Formation energies of crystals that contain niobium

The table gives calculated values of the formation energies for 10 crystals that contain niobium. The calculations were done in GPAW with r2SCAN. The mean atomic mass is included for comparison. It is found from the formula rather than from the calculations.

| crystal | structure | formation energy (eV/atom) | mean atomic mass (u) |
|---|---|---|---|
| HfTa2NbC4 | Cm | -0.85 | 85.17 |
| ZrNbO4 | P-4m2 | -3.14 | 41.35 |
| Ti2TaNbAl12 | Pmmm | -0.43 | 43.34 |
| KNbO3 | R3m | -2.81 | 36.00 |
| Nb3AlCN3 | Pmm2 | -0.95 | 44.97 |
| Nb2O5 | I4/mmm | -2.77 | 37.97 |
| Nb6CoRh | Pm-3 | -0.16 | 89.91 |
| ZrTi2NbSi8 | Pm | -0.53 | 42.05 |
| NbWMoSi6 | Fmm2 | -0.39 | 60.13 |
| Zr3NbN4 | P-6m2 | -1.73 | 52.83 |

When the crystals are compared, those with a higher mean atomic mass usually also show a higher formation energy, though there may be exceptions. An exception is Zr3NbN4: its mean atomic mass is higher than that of ZrTi2NbSi8 (52.83 u against 42.05 u), yet its formation energy is lower (-1.73 eV/atom against -0.53 eV/atom). Calculations of this kind say nothing about whether all of these crystals can be made, and a few of them are known only on paper.